Surface energy and density of states near the Fermi level of films with (100) faces that contain tungsten

For 11 films with (100) faces that contain tungsten, the table gives the surface energy and density of states near the Fermi level as obtained from PBEsol calculations carried out with the unnamed plane-wave code.

| crystal | crystal structure | film | surface energy (J/m²) | DOS within 0.2 eV of the Fermi level (states/eV per atom) |
|---|---|---|---|---|
| NbWO4(100) | Cmmm | 14.0 Å | 1.48 | 0.51 |
| WMo(100) | C2/m | 4.4 Å | 3.22 | 1.06 |
| PdPtW(100) | Imm2 | 6.9 Å | 2.85 | 0.78 |
| W5Mo2(100) | Fmmm | 7.9 Å | 4.11 | 1.00 |
| WMoSi4(100) | C2/m | 11.7 Å | 2.73 | 0.41 |
| Ta2NbW5(100) | I4/mmm | 6.8 Å | 3.38 | 0.91 |
| WMo8(100) | I4/mmm | 9.4 Å | 3.54 | 1.00 |
| RuWN(100) | P4/nmm | 7.0 Å | 3.05 | 0.66 |
| VW3Si6Ge2(100) | C2/m | 7.9 Å | 2.33 | 0.64 |
| TiW(100) | Cmmm | 4.7 Å | 2.87 | 1.06 |
| TaW(100) | Cmmm | 8.0 Å | 3.70 | 0.99 |

As a rule, though not always, a crystal with a higher density of states near the Fermi level also has a higher surface energy. An exception is found in TiW(100) and TaW(100), where the crystal with the higher density of states near the Fermi level, TiW(100) (1.06 states/eV per atom against 0.99 states/eV per atom), has the lower surface energy, 2.87 J/m² against 3.70 J/m².